Listed below are 10 crystals that contain nickel with their density of states near the Fermi level and Fermi velocity. The values were calculated in SIESTA 5.4.2 at the PBE level. Before these calculations, all structures had been relaxed with PBEsol. The mean atomic mass was taken from the formula and was not calculated.

```
crystal           DOS within 0.2 eV of the Fermi level (states/eV per atom)  mean atomic mass (u)  mean Fermi velocity (×10⁵ m/s)
Mn2CoNi (P4/mmm)                                                       0.78                  56.9                             2.6
CoNi2Pd (P-6m2)                                                        1.21                  70.7                             2.8
CoNiSbI (P3m1)                                                         0.78                  91.6                             2.9
MnNi (CsCl type)                                                       0.74                  56.8                             3.3
Ni2SiGe (Pmm2)                                                         0.31                  54.5                             5.9
NiPdSi2 (P4mm)                                                         0.29                  55.3                             6.4
NiPdBi2 (P-3m1)                                                        0.59                 145.8                             6.5
Al2NiCu (P2/m)                                                         0.36                  44.1                             6.7
NiSi2 (fluorite)                                                       0.29                  38.3                             6.7
In3Ni (Immm)                                                           0.44                 100.8                             8.7
```

Splitting the table into the 3 crystals that contain cobalt and the rest gave mean densities of states near the Fermi level of 0.92 states/eV per atom and 0.43 states/eV per atom. In most cases, a higher Fermi velocity went with a lower density of states near the Fermi level. One counterexample was In3Ni, whose Fermi velocity of 8.7 ×10⁵ m/s was higher than that of NiPdSi2, at 6.4 ×10⁵ m/s. Its density of states near the Fermi level, 0.44 states/eV per atom, was nevertheless higher than the 0.29 states/eV per atom found for NiPdSi2.